This entry holds the bulk modulus, maximum atomic spin moment and elastic constant C13 of 11 crystals that contain nickel, as calculated with r2SCAN in the unnamed code.

<table>
<tr><th>crystal</th><th>structure</th><th>bulk modulus (GPa)</th><th>max. spin moment of an atom (μB)</th><th>C13 (GPa)</th></tr>
<tr><td>MnNiF6</td><td>R-3</td><td>40.2</td><td>2.651</td><td>36.1</td></tr>
<tr><td>SrVNiAs2</td><td>I-4m2</td><td>70.0</td><td>1.547</td><td>50.4</td></tr>
<tr><td>CaCoNiGe2</td><td>I-4m2</td><td>95.9</td><td>1.076</td><td>67.8</td></tr>
<tr><td>MnNiSn</td><td>P6_3/mmc</td><td>108.2</td><td>3.927</td><td>55.1</td></tr>
<tr><td>LiNi8</td><td>I4/mmm</td><td>174.2</td><td>0.742</td><td>137.9</td></tr>
<tr><td>HfNiO3</td><td>R-3</td><td>182.0</td><td>1.665</td><td>111.6</td></tr>
<tr><td>La2MnNiO6</td><td>R-3</td><td>182.4</td><td>2.770</td><td>121.2</td></tr>
<tr><td>Mn4Co3Ni</td><td>P4/mmm</td><td>192.9</td><td>3.471</td><td>137.5</td></tr>
<tr><td>Co7Ni2</td><td>P-31m</td><td>218.3</td><td>2.010</td><td>113.4</td></tr>
<tr><td>Co3Ni2Pt</td><td>I4_1/amd</td><td>223.5</td><td>2.039</td><td>194.4</td></tr>
<tr><td>Ni2Rh7</td><td>P-31m</td><td>249.7</td><td>0.934</td><td>131.0</td></tr>
</table>

On the whole, the elastic constant C13 rises with the bulk modulus: where the bulk modulus is higher, the elastic constant C13 is mostly higher too. Co7Ni2 and LiNi8 go against this tendency. Co7Ni2 has the higher bulk modulus (218.3 GPa against 174.2 GPa), yet its elastic constant C13 is lower (113.4 GPa against 137.9 GPa). The highest bulk modulus in the table belongs to Ni2Rh7 (249.7 GPa), the lowest to MnNiF6 (40.2 GPa).